## Table of surface energy, minimum direct gap, ionisation energy and mean nearest-neighbour distance for films with (110) faces that contain phosphorus

For 13 films with (110) faces that contain phosphorus, the surface energy, minimum direct gap, ionisation energy and mean nearest-neighbour distance were calculated with r2SCAN in the unnamed code and are given in the table.

| crystal | crystal structure | film | surface energy (J/m²) | minimum direct gap (eV) | ionisation energy (eV) | mean nearest-neighbour distance (Å) |
|---|---|---|---|---|---|---|
| GaInP2(110) | Pmn2_1 | 10.7 Å | 1.07 | 1.68 | 4.809 | 2.403 |
| YPO4(110) | I4_1/amd | 12.2 Å | 1.06 | 5.51 | 7.673 | 1.667 |
| AlGaInP3(110) | C222_1 | 5.3 Å | 0.97 | 1.30 | 4.682 | 2.364 |
| Sr2ZnAsP(110) | Cmc2_1 | 16.3 Å | 0.95 | 1.04 | 2.753 | 2.654 |
| GaP(110) | zinc blende | 13.6 Å | 0.92 | 1.99 | 5.541 | 2.341 |
| MgSiP2(110) | I-42d | 8.1 Å | 0.90 | 1.32 | 5.543 | 2.278 |
| GaAlP2(110) | Pmc2_1 | 10.0 Å | 0.85 | 1.94 | 5.694 | 2.314 |
| CuP2(110) | P2_1/c | 3.5 Å | 0.84 | 0.57 | 4.969 | 2.226 |
| CdSiP2(110) | I-42d | 14.0 Å | 0.81 | 1.42 | 5.683 | 2.307 |
| AlInP2(110) | Pmc2_1 | 10.4 Å | 0.75 | 1.88 | 5.648 | 2.377 |
| InP(110) | zinc blende | 16.9 Å | 0.72 | 1.34 | 5.402 | 2.540 |
| Ba4P2O(110) | Cmce | 9.7 Å | 0.60 | 1.24 | 2.522 | 2.792 |
| In2AsP(110) | I-42d | 4.3 Å | 0.52 | 2.06 | 5.465 | 2.522 |

The tendency is clear but not strict: a higher ionisation energy usually means a larger minimum direct gap. The tendency fails for CdSiP2(110) and In2AsP(110). Although CdSiP2(110) has the higher ionisation energy (5.683 eV against 5.465 eV), its minimum direct gap is smaller (1.42 eV against 2.06 eV). Minimum direct gap ranges from 0.57 eV for CuP2(110) to 5.51 eV for YPO4(110).